Comparing elastic constant C33, transverse speed of sound and formation energy across crystals of space group P3m1

For 10 crystals of space group P3m1, we compute the elastic constant C33, transverse speed of sound and formation energy with SevenNet-l3i5, using SevenNet 0.13.0, and collect the results in the table below.

| crystal | C33 (GPa) | transverse speed of sound (km/s) | formation energy (eV/atom) |
|---|---|---|---|
| Si7SnC8 | 422 | 5.52 | -0.0640 |
| AlIn3N4 | 248 | 3.09 | -0.2341 |
| Mn2Cd2Te3Se | 73 | 1.26 | -0.2569 |
| MgSnAs2 | 67 | 1.83 | -0.2784 |
| HfMoC | 360 | 2.71 | -0.4503 |
| MgCd2Hg3Se6 | 68 | 1.49 | -0.5133 |
| MgCd2S3 | 82 | 2.04 | -0.8948 |
| Mg4MnS5 | 85 | 2.83 | -1.2528 |
| Mg2SeS | 78 | 2.58 | -1.3263 |
| ScInO3 | 146 | 2.24 | -2.4177 |

The highest transverse speed of sound we find is that of Si7SnC8, 5.52 km/s, and the lowest transverse speed of sound is that of Mn2Cd2Te3Se, 1.26 km/s. As a rule, the table shows a higher transverse speed of sound for crystals whose elastic constant C33 is higher.

The trend breaks for Mn2Cd2Te3Se and MgSnAs2. Although the elastic constant C33 of Mn2Cd2Te3Se is higher (73 GPa, compared with 67 GPa for MgSnAs2), the transverse speed of sound of Mn2Cd2Te3Se is lower (1.26 km/s, compared with 1.83 km/s). The 3 crystals that contain cadmium have a mean transverse speed of sound of 1.60 km/s, while the others average 2.97 km/s.